### Calculated effective hole mass and effective electron mass of sheets that contain selenium

This table gives calculated effective hole mass and effective electron mass for 9 sheets that contain selenium. The calculations used LDA and were run in GPAW. The crystal structures were relaxed beforehand with r2SCAN+D3(BJ).

\begin{tabular}{lrrr}
\hline
crystal & form & hole mass (mₑ) & electron mass (mₑ) \\
\hline
HfSe2 & 4 layers & 0.161 & 0.33 \\
HfSeS & 3 layers & 0.176 & 0.33 \\
Bi3SbTe3Se3 & 2 layers & 0.341 & 0.09 \\
BiSb5Te7Se2 & single layer & 0.383 & 0.11 \\
W2MoSeS5 & single layer & 0.654 & 0.39 \\
WSeS & 3 layers & 0.699 & 0.57 \\
MoSeS & 2 layers & 1.311 & 0.50 \\
GaInSe2 & 3 layers & 1.962 & 0.13 \\
GaSe & 2 layers & 2.302 & 0.13 \\
\hline
\end{tabular}

Sorting by effective hole mass leaves the effective electron mass scattered without a visible pattern. The mean effective electron mass is 0.45 mₑ among the 4 crystals that contain sulfur and 0.16 mₑ among the others. WSeS has the largest effective electron mass in the table, at 0.57 mₑ. Bi3SbTe3Se3 has the smallest effective electron mass, at 0.09 mₑ.